Calculation setup: r2SCAN, code VASP 6.6.1. The table gives maximum atomic spin moment and gap between filled and empty levels for 9 point defects in crystals that contain tin.

| crystal | crystal structure | defect | max. spin moment of an atom (μB) | gap between filled and empty levels (eV) |
|---|---|---|---|---|
| HfSnO4 | P-4m2 | V-doped, cell of 24 atoms | 0.96 | 0.89 |
| Ge2SnN4 | P2_1/m | Sn vacancy, cell of 27 atoms | 0.63 | 0.54 |
| Mg2SiSnO6 | R3 | Al-doped, cell of 40 atoms | 0.06 | 0.00 |
| Ba4Zr3SnO12 | P4/mmm | Zr vacancy (site 1 of 2), cell of 39 atoms | 0.48 | 0.00 |
| PtSn3SeS7 | R3m | P-doped, cell of 48 atoms | 0.30 | 0.59 |
| SnSiO4 | Cmmm | 6.25% N | 0.63 | 2.11 |
| SrSnO3 | Imma | 16.7% P | 0.37 | 0.00 |
| BaSnO3 | cubic perovskite | 25% Au | 0.47 | 0.74 |
| Ca2Sn3O8 | C2/m | Ga-doped, cell of 26 atoms | 0.16 | 0.00 |

Sorting by gap between filled and empty levels roughly sorts by maximum atomic spin moment as well, with a larger gap between filled and empty levels usually meaning a larger maximum atomic spin moment. P-doped PtSn3SeS7 and the Zr vacancy in Ba4Zr3SnO12 do not fit the tendency. The gap between filled and empty levels of P-doped PtSn3SeS7 is larger (0.59 eV against 0.00 eV), while its maximum atomic spin moment is smaller (0.30 μB against 0.48 μB). A further exception is BaSnO3 with 25% Au against the Sn vacancy in Ge2SnN4. BaSnO3 with 25% Au has 0.74 eV for gap between filled and empty levels and the Sn vacancy in Ge2SnN4 has 0.54 eV, so BaSnO3 with 25% Au has the larger gap between filled and empty levels, while the maximum atomic spin moment of BaSnO3 with 25% Au (0.47 μB) is smaller than that of the Sn vacancy in Ge2SnN4 (0.63 μB). Of all entries, V-doped HfSnO4 has the largest maximum atomic spin moment, at 0.96 μB. Al-doped Mg2SiSnO6 has the smallest, at 0.06 μB.